# Results for films with (11-20) faces: ionisation energy, electron affinity and band gap

This table collects calculated ionisation energy, electron affinity and band gap for 12 films with (11-20) faces. The calculations used r2SCAN and were carried out in the unnamed code. The crystal structures were relaxed with LDA before these calculations.

| crystal | crystal structure | film | ionisation energy (eV) | electron affinity (eV) | band gap (eV) |
|---|---|---|---|---|---|
| Si3Ge3Sn2C2(11-20) | R3m | 3.7 Å | 4.70 | 4.4 | 0.30 |
| Al2InBSb4(11-20) | R3m | 10.5 Å | 4.68 | 4.2 | 0.50 |
| MgSnN2(11-20) | R3m | 6.7 Å | 5.20 | 4.5 | 0.69 |
| In4As3N(11-20) | R3m | 8.1 Å | 5.26 | 4.4 | 0.89 |
| SiGe3(11-20) | R3m | 11.8 Å, H-capped | 4.51 | 3.4 | 1.15 |
| MgSnTeS(11-20) | R3m | 14.2 Å | 4.64 | 3.4 | 1.19 |
| Ga2AsP(11-20) | R3m | 7.8 Å | 5.37 | 4.1 | 1.30 |
| Zr2SN2(11-20) | P6_3/mmc | 3.6 Å | 5.45 | 4.1 | 1.32 |
| Ga5AsP2N2(11-20) | R3m | 7.2 Å | 5.43 | 4.1 | 1.35 |
| Hg2AsI(11-20) | R3m | 8.9 Å | 5.28 | 3.7 | 1.54 |
| In2S3(11-20) | R-3 | 6.5 Å | 6.55 | 4.4 | 2.16 |
| MgSiO3(11-20) | R-3 | 4.7 Å | 6.95 | 2.3 | 4.63 |

The band gap ranges from 0.30 eV for Si3Ge3Sn2C2(11-20) to 4.63 eV for MgSiO3(11-20). As a rule, the ionisation energy rises as the band gap rises, although individual crystals deviate. One exception is SiGe3(11-20) compared with Si3Ge3Sn2C2(11-20). Its band gap of 1.15 eV exceeds the 0.30 eV of Si3Ge3Sn2C2(11-20), while its ionisation energy of 4.51 eV is lower than the 4.70 eV of Si3Ge3Sn2C2(11-20).